Results for point defects in crystals that contain tin: density of states near the Fermi level, outward shift of the neighbours and maximum shift of a host atom

Using VASP 6.6.1, the density of states near the Fermi level, outward shift of the neighbours and maximum shift of a host atom of 10 point defects in crystals that contain tin were calculated with PBE. The results are tabulated below.

| crystal | crystal structure | defect | DOS within 0.4 eV of the Fermi level (states/eV per atom) | mean outward shift of neighbours (Å) | max. shift of a host atom (Å) |
|---|---|---|---|---|---|
| Ge7Sn | Amm2 | Sn-on-Ge antisite (site 5 of 5), cell of 32 atoms | 0.1 | 0.12 | 0.1 |
| LuNi4Sn | F-43m | Lu vacancy, cell of 23 atoms | 0.9 | -0.08 | 0.5 |
| Li4Mg2SnPb | R-3m | Sn vacancy, cell of 31 atoms | 0.3 | -0.04 | 0.1 |
| Ge2Sn | P3m1 | Ge-on-Sn antisite (site 2 of 2), cell of 24 atoms | 0.1 | -0.12 | 0.2 |
| SnGeSiC | P3m1 | Ge-on-Si antisite, cell of 36 atoms | 0.1 | 0.06 | 0.1 |
| SiGeSn2 | R3m | Si-on-Sn antisite (next to 1 Si and 3 Sn), cell of 28 atoms | 0.2 | -0.19 | 0.2 |
| Ti4AlMo2Sn | R-3m | Al-on-Sn antisite, cell of 32 atoms | 0.6 | -0.05 | 0.1 |
| CuAuSn2 | R3 | Cu vacancy (site 1 of 3), cell of 23 atoms | 0.4 | -0.06 | 0.1 |
| Si3Sn | P-6m2 | Sn vacancy, cell of 31 atoms | 0.2 | -0.82 | 2.8 |
| GeSn | P3m1 | Ge vacancy (next to 3 Ge and 1 Sn), cell of 31 atoms | 0.3 | -0.53 | 2.1 |

Averaged over the 5 crystals that contain germanium, the density of states near the Fermi level is 0.2 states/eV per atom. The remaining crystals average 0.5 states/eV per atom. Within this set, the outward shift of the neighbours and the density of states near the Fermi level vary without a clear connection.